## Table of band gaps for crystals of space group I4_1/a

The table below lists the band gaps of 11 crystals of space group I4_1/a, which we calculate with HSE06@PBE in GPAW 26.7.0. A relaxation with PBE provides the crystal structures for these calculations. Unlike the other values, the mean atomic mass follows directly from the formula.

```
crystal  mean atomic mass (u)  band gap (eV)
ZrSiO4                     31            6.3
NbAlO4                     31            5.0
NaIO4                      36            3.9
KIO4                       38            4.4
HfSiO4                     45            6.9
TaAlO4                     45            5.5
NaReO4                     46            5.4
CaWO4                      48            5.8
LaNbO4                     49            6.2
ZrHfO4                     56            6.3
LaNbSe4                    91            1.8
```

The table places HfSiO4 at one end of the band gap range, with 6.9 eV, and LaNbSe4 at the other, with 1.8 eV. Sorting by mean atomic mass does not bring the band gap values into any clear order.